The table holds calculated minimum direct gap, volume per atom and formation energy. It covers 10 crystals that contain oxygen. The method is rVV10, and the program is the unnamed code. The mean atomic mass is derived from the formula, not from the calculations.

\begin{tabular}{lrrrrr}
\hline
crystal & structure & minimum direct gap (eV) & mean atomic mass (u) & volume per atom (Å³) & formation energy (eV/atom) \\
\hline
Sr2HfTiO6 & Amm2 & 3.0 & 49.8 & 13.52 & -3.44 \\
BaSrZrSnO6 & F-43m & 3.9 & 53.1 & 14.60 & -2.96 \\
Ba2TiSnO6 & P4/mmm & 1.9 & 53.7 & 13.90 & -2.86 \\
SiGeO4 & I4\_1/a & 3.2 & 27.5 & 11.35 & -2.11 \\
SiO2 & fluorite & 2.0 & 20.0 & 8.13 & -1.65 \\
CO2 & Pbcn & 6.3 & 14.7 & 14.24 & -1.43 \\
SnPbO2 & I-4m2 & 0.6 & 89.5 & 19.74 & -1.35 \\
Cd3Sn5O8 & Cm & 0.6 & 66.2 & 18.39 & -1.22 \\
PbO & P6\_3mc & 1.8 & 111.6 & 21.78 & -1.18 \\
Pb3SeO6 & Cmcm & 1.7 & 79.7 & 19.54 & -1.09 \\
\hline
\end{tabular}

- The formation energy ranges from -3.44 eV/atom for Sr2HfTiO6 to -1.09 eV/atom for Pb3SeO6.
- A larger volume per atom tends to go with a higher formation energy.
- Compare BaSrZrSnO6 with SiO2. The volume per atom of BaSrZrSnO6, 14.60 Å³, is larger than the 8.13 Å³ of SiO2. The formation energy of BaSrZrSnO6, -2.96 eV/atom, is lower than the -1.65 eV/atom of SiO2. This goes against the tendency.
- The 3 crystals that contain lead have a mean formation energy of -1.21 eV/atom. The others have a mean of -2.24 eV/atom.